This table covers 8 crystals of space group Pm-3m that contain iodine. Their longitudinal speed of sound and Debye temperature were calculated in VASP 6.6.1 at the PBEsol level.

\begin{tabular}{lrr}
\hline
crystal & longitudinal speed of sound (km/s) & elastic Debye temperature (K) \\
\hline
K3NaI4 & 2.568 & 135 \\
Cs3NaI4 & 2.147 & 101 \\
K4I3F & 2.775 & 150 \\
NaLi3I4 & 3.033 & 192 \\
Cs3RbI4 & 2.090 & 97 \\
Na4I3F & 3.042 & 183 \\
CsK3I4 & 2.362 & 117 \\
K4H3I & 3.577 & 217 \\
\hline
\end{tabular}

Crystals with a higher longitudinal speed of sound tend to have a higher Debye temperature as well. Compare Na4I3F and NaLi3I4: Na4I3F has the higher longitudinal speed of sound, 3.042 km/s against 3.033 km/s, yet its Debye temperature of 183 K is lower than the 192 K found for NaLi3I4. Taken as a group, the 3 crystals that contain caesium have a mean longitudinal speed of sound of 2.200 km/s, while the others have one of 2.999 km/s.